For 10 crystals of space group Ccce, the table gives the lattice parameter a and density as obtained from r2SCAN calculations carried out with the unnamed code. The mean atomic mass in the table is not a result of the calculations but follows directly from the chemical formula.

```
crystal   a (Å)  density (g/cm³)  mean atomic mass (u)
CuSi4     5.357              4.0                    35
Ga4Ag     5.401              6.9                    77
Sr3Ir2O7  5.504              7.9                    63
PdSi4     5.548              4.8                    44
AuSi4     5.597              6.3                    62
Bi2SeO6   5.727              7.9                    66
PtSn4     6.460              9.3                   134
PdSn4     6.461              8.0                   116
AuSn4     6.493              8.7                   134
AuBi4     6.674             11.4                   207
```

Of the crystals listed, AuBi4 has the largest lattice parameter a, 6.674 Å, and CuSi4 the smallest, 5.357 Å. The lattice parameter a and the density go roughly hand in hand: a larger lattice parameter a usually comes with a higher density. PdSi4 and Ga4Ag show that the rule can fail. The lattice parameter a is larger for PdSi4 (5.548 Å) than for Ga4Ag (5.401 Å), whereas the density is lower for PdSi4 (4.8 g/cm³) than for Ga4Ag (6.9 g/cm³). Averaged over the 3 crystals that contain tin, the lattice parameter a is 6.471 Å. For the remaining crystals the mean is 5.687 Å.